### Table of crystals of space group F-43m with Fermi velocity, density and mean nearest-neighbour distance

Below are 8 crystals of space group F-43m. The columns give their Fermi velocity, density and mean nearest-neighbour distance. These values come from PBE calculations in ABINIT. Whether each of these crystals can be made remains open. Such calculations do not answer it. Some exist only on paper.

| crystal | mean Fermi velocity (×10⁵ m/s) | density (g/cm³) | mean nearest-neighbour distance (Å) |
|---|---|---|---|
| LuYAuOs | 6.48 | 13.0 | 3.003 |
| LuYAgOs | 5.70 | 11.2 | 3.007 |
| ZrVMnOs | 3.72 | 10.8 | 2.686 |
| LuYZnOs | 5.12 | 10.6 | 2.977 |
| AlCu2Ru | 4.87 | 8.2 | 2.562 |
| AlCu2Mo | 2.65 | 7.5 | 2.617 |
| AlNiCu2 | 8.07 | 7.3 | 2.504 |
| LiMgPdSn | 9.58 | 6.1 | 2.824 |

Of all crystals here, LuYAuOs has the highest density. Its value is 13.0 g/cm³. The lowest density is that of LiMgPdSn, at 6.1 g/cm³. The density mostly grows with the mean nearest-neighbour distance. A few crystals may break this pattern. An exception: LiMgPdSn has a mean nearest-neighbour distance of 2.824 Å, above the 2.562 Å of AlCu2Ru. Its density, 6.1 g/cm³, is lower than the 8.2 g/cm³ of AlCu2Ru. The mean density is 11.4 g/cm³ for the 4 crystals that contain osmium. It is 7.3 g/cm³ for the others.